**Comparison of crystals that contain tellurium by formation energy and maximum atomic spin moment**

This entry collects 7 crystals that contain tellurium. For each one, the formation energy and maximum atomic spin moment were calculated with PBE, and the runs were done in GPAW 26.7.0.

```
crystal           formation energy (eV/atom)  max. spin moment of an atom (μB)
MnZnTe2 (P-3m1)                      −0.0890                             4.048
Mn2ZnTe3 (P-3m1)                     −0.1063                             3.986
MnHgTe2 (P-4m2)                      −0.1288                             4.143
Cd2FeAgTe4 (Cm)                      −0.1638                             3.143
Cr5Te8 (P-3m1)                       −0.2064                             2.893
VCrTe3 (R-3)                         −0.2446                             2.961
MnCdTe2 (Pmn2_1)                     −0.2532                             4.193
```

The formation energy does not appear to depend in any clear way on the maximum atomic spin moment for these crystals. If you separate out the 4 crystals that contain manganese, their mean formation energy comes to −0.1443 eV/atom. The remaining crystals have a mean of −0.2049 eV/atom.